# Maximum gap near the Fermi level and maximum atomic spin moment of selected point defects in crystals that contain caesium

Using r2SCAN within VASP, we calculated the maximum gap near the Fermi level and maximum atomic spin moment of 13 point defects in crystals that contain caesium. The results are collected in the table. Structural relaxation preceded the present calculations and was carried out with PBE.

| crystal | crystal structure | defect | max. gap near the Fermi level (eV) | max. spin moment of an atom (μB) |
|---|---|---|---|---|
| CsClO4 | F-43m | Cs vacancy, cell of 23 atoms | 6.117 | 0.1 |
| Cs3As5O9 | P31m | As vacancy (site 2 of 2), cell of 33 atoms | 2.358 | 0.5 |
| CsLiH4SO5 | Cm | H vacancy (site 2 of 3), cell of 23 atoms | 4.470 | 0.2 |
| Cs2O | R-3m | Cs vacancy, cell of 35 atoms | 0.818 | 0.2 |
| CsSb2S4 | P-1 | Cs vacancy, cell of 27 atoms | 1.084 | 0.3 |
| Cs2Na2TeS | P4mm | Sb-doped, cell of 24 atoms | 1.388 | 0.3 |
| CsMnI3 | P6_3/mmc | Mn vacancy, cell of 29 atoms | 1.776 | 4.4 |
| Cs3SbAsI9 | P3m1 | Cs vacancy (site 2 of 3), cell of 27 atoms | 1.619 | 0.1 |
| CsRbTeBr6 | F-43m | Rb vacancy, cell of 35 atoms | 2.224 | 0.0 |
| Cs2Rb2PCl | R-3m | Se-doped, cell of 24 atoms | 0.281 | 0.1 |
| CsRbCl2O6 | R3m | Cl vacancy (site 2 of 2), cell of 29 atoms | 2.623 | 0.4 |
| Cs2SnI3Br3 | Fmm2 | 16.7% S | 2.140 | 0.4 |
| CsK3Cl4 | Pm-3m | Cl vacancy (next to 6 K), cell of 31 atoms | 4.022 | 0.0 |

The largest maximum gap near the Fermi level in the table, 6.117 eV, belongs to the Cs vacancy in CsClO4, and the smallest, 0.281 eV, to Se-doped Cs2Rb2PCl. The maximum atomic spin moment and the maximum gap near the Fermi level do not appear to be correlated in any systematic way for these crystals.